### Computed minimum direct gap, volume per atom and density of crystals of space group C2/m

This table gives the minimum direct gap, volume per atom and density of 17 crystals of space group C2/m. Every value was computed with r2SCAN using VASP.

```
crystal      minimum direct gap (eV)  volume per atom (Å³)  density (g/cm³)
Ge8Te3Se2S3                    0.278                23.672              5.3
Mg5ZnO6                        4.714                 9.322              4.2
ScInCu2O4                      1.584                13.331              5.5
In2Si2O7                       3.601                12.032              5.0
Sc2Ti2O7                       4.304                13.178              3.4
Cd2HgC3N6                      1.829                13.604              5.5
MgCd2C3N6                      3.011                12.432              4.1
Mg6Te5Se                       1.055                25.274              4.7
TaNO                           2.853                13.516              8.6
AlGa2Ag3O6                     1.517                11.680              6.9
Ge3Te2Se                       0.246                25.085              6.1
TaPb2BiO6                      2.535                15.069              9.9
Zr3Si2O10                      3.357                11.708              4.6
SrCaZn4P4                      1.352                19.782              4.3
AlWO4                          1.454                 9.935              7.7
Ge6TeSe5                       0.181                23.439              5.7
Ca2TaBiO6                      2.862                13.992              6.7
```

At 25.274 Å³, the volume per atom of Mg6Te5Se is the largest listed. Mg5ZnO6 sits at the other end with 9.322 Å³. As a rule, though not always, the entries with a larger minimum direct gap show a smaller volume per atom. Ca2TaBiO6 and AlWO4 run against this tendency: Ca2TaBiO6 has the larger minimum direct gap of the two (2.862 eV against 1.454 eV), yet its volume per atom is larger (13.992 Å³ against 9.935 Å³). Averaged over the 4 crystals that contain selenium, the volume per atom is 24.367 Å³. For the rest, it is 13.045 Å³. Calculations like these say nothing about whether all the crystals can be made. Some of them exist only on paper.